**Films that contain oxygen compared by minimum direct gap and electron affinity**

This table covers 6 films that contain oxygen and gives minimum direct gap and electron affinity for each. The values come from PBEsol calculations run in SIESTA 5.4.2. All crystal structures had been relaxed with HSE06 before these calculations.

```
crystal        crystal structure    film  minimum direct gap (eV)  electron affinity (eV)
LaNbO4(101)               I4_1/a   4.9 Å                     4.43                     2.1
Sr3Al2O6(101)             I4/mmm   7.4 Å                     3.17                     1.9
TiZnO3(10-11)                R-3  12.5 Å                     3.07                     3.6
LaZnPO(100)               P4/nmm   8.0 Å                     1.36                     2.4
SrSnO3(001)                 Pnma   8.6 Å                     1.22                     4.4
AlWO4(110)                  C2/m   9.7 Å                     1.00                     4.3
```

Where the electron affinity is larger, the minimum direct gap is mostly smaller. LaNbO4(101) breaks the tendency. With 2.1 eV, its electron affinity is larger than the 1.9 eV of Sr3Al2O6(101). Its minimum direct gap of 4.43 eV is larger than the 3.17 eV of Sr3Al2O6(101).